Formation energy, mean nearest-neighbour distance and effective hole mass in crystals that contain indium, calculated values

Values of formation energy, mean nearest-neighbour distance and effective hole mass for 10 crystals that contain indium. They were calculated in VASP with r2SCAN.

| crystal | formation energy (eV/atom) | mean nearest-neighbour distance (Å) | hole mass (mₑ) |
|---|---|---|---|
| ScInO3 (C2/m) | -2.79 | 2.06 | 2.727 |
| Sc3In3WO12 (R3) | -2.76 | 2.01 | 1.909 |
| Sc5In2N7 (C2/m) | -1.54 | 2.24 | 0.894 |
| YAl2In2N5 (I-4m2) | -0.92 | 2.03 | 0.772 |
| Al3GaIn6P10 (C2) | -0.48 | 2.46 | 0.258 |
| AlIn4As4P (Cm) | -0.43 | 2.55 | 0.115 |
| GaInHgTe4 (I-4) | -0.38 | 2.70 | 0.212 |
| Ga4In2Sb3AsP2 (P1) | -0.32 | 2.47 | 0.088 |
| AlIn4Sb5 (R3m) | -0.23 | 2.78 | 0.057 |
| Al2GaIn2B3P8 (Pm) | -0.23 | 2.17 | 0.292 |

The 3 crystals that contain scandium have a mean formation energy of -2.36 eV/atom. The others have a mean formation energy of -0.43 eV/atom. There is a tendency here. Crystals with a larger effective hole mass usually have a lower formation energy. An example that breaks the trend is Al2GaIn2B3P8, whose effective hole mass of 0.292 mₑ is larger than the 0.115 mₑ of AlIn4As4P, but whose formation energy of -0.23 eV/atom is higher than the -0.43 eV/atom of AlIn4As4P.

Makeability is not shown here. Some entries are crystals that exist only on paper.